**Calculated maximum atomic spin moment, defect formation energy and maximum gap near the Fermi level for gallium vacancies**

The workflow computed maximum atomic spin moment, defect formation energy and maximum gap near the Fermi level for 10 gallium vacancies. It used PBE as the method and Quantum ESPRESSO as the program. The results are collected in the following table.

```json
[
  {"crystal": "BaLaGaO4", "crystal structure": "I4mm", "defect": "Ga vacancy, cell of 34 atoms", "max. spin moment of an atom (μB)": 0.281, "defect formation energy (eV)": 7.2, "max. gap near the Fermi level (eV)": 3.01},
  {"crystal": "Al2GaN3", "crystal structure": "Cm", "defect": "Ga vacancy (site 2 of 2), cell of 23 atoms", "max. spin moment of an atom (μB)": 0.525, "defect formation energy (eV)": 7.0, "max. gap near the Fermi level (eV)": 1.84},
  {"crystal": "GaAlN2", "crystal structure": "P-4m2", "defect": "Ga vacancy, cell of 31 atoms", "max. spin moment of an atom (μB)": 0.451, "defect formation energy (eV)": 6.9, "max. gap near the Fermi level (eV)": 1.86},
  {"crystal": "AlGaO3", "crystal structure": "R32", "defect": "Ga vacancy, cell of 39 atoms", "max. spin moment of an atom (μB)": 0.417, "defect formation energy (eV)": 8.3, "max. gap near the Fermi level (eV)": 3.42},
  {"crystal": "GaInO3", "crystal structure": "R32", "defect": "Ga vacancy, cell of 39 atoms", "max. spin moment of an atom (μB)": 0.316, "defect formation energy (eV)": 8.8, "max. gap near the Fermi level (eV)": 1.52},
  {"crystal": "Ga2S3", "crystal structure": "Cc", "defect": "Ga vacancy (site 1 of 2), cell of 29 atoms", "max. spin moment of an atom (μB)": 0.173, "defect formation energy (eV)": 3.7, "max. gap near the Fermi level (eV)": 1.32},
  {"crystal": "TiGa2O5", "crystal structure": "C2/c", "defect": "Ga vacancy, cell of 31 atoms", "max. spin moment of an atom (μB)": 0.491, "defect formation energy (eV)": 8.1, "max. gap near the Fermi level (eV)": 1.92},
  {"crystal": "AlGaIn2N4", "crystal structure": "Pm", "defect": "Ga vacancy, cell of 31 atoms", "max. spin moment of an atom (μB)": 0.464, "defect formation energy (eV)": 6.4, "max. gap near the Fermi level (eV)": 0.44},
  {"crystal": "AlGa4InN6", "crystal structure": "P3m1", "defect": "Ga vacancy (site 2 of 4), cell of 35 atoms", "max. spin moment of an atom (μB)": 0.534, "defect formation energy (eV)": 6.8, "max. gap near the Fermi level (eV)": 0.44},
  {"crystal": "ScGa3O6", "crystal structure": "R3", "defect": "Ga vacancy (site 3 of 3), cell of 39 atoms", "max. spin moment of an atom (μB)": 0.436, "defect formation energy (eV)": 9.0, "max. gap near the Fermi level (eV)": 2.75}
]
```

As a rule, the defect formation energy is higher in crystals whose maximum gap near the Fermi level is larger. The tendency does not hold for every pair. For the Ga vacancy in BaLaGaO4, the maximum gap near the Fermi level is larger than for the Ga vacancy in GaInO3 (3.01 eV and 1.52 eV), but the defect formation energy is lower (7.2 eV and 8.8 eV). The 5 crystals that contain oxygen have a mean defect formation energy of 8.3 eV. The other crystals have a mean defect formation energy of 6.2 eV. The highest defect formation energy in the table is that of the Ga vacancy in ScGa3O6, 9.0 eV. The lowest is that of the Ga vacancy in Ga2S3, 3.7 eV.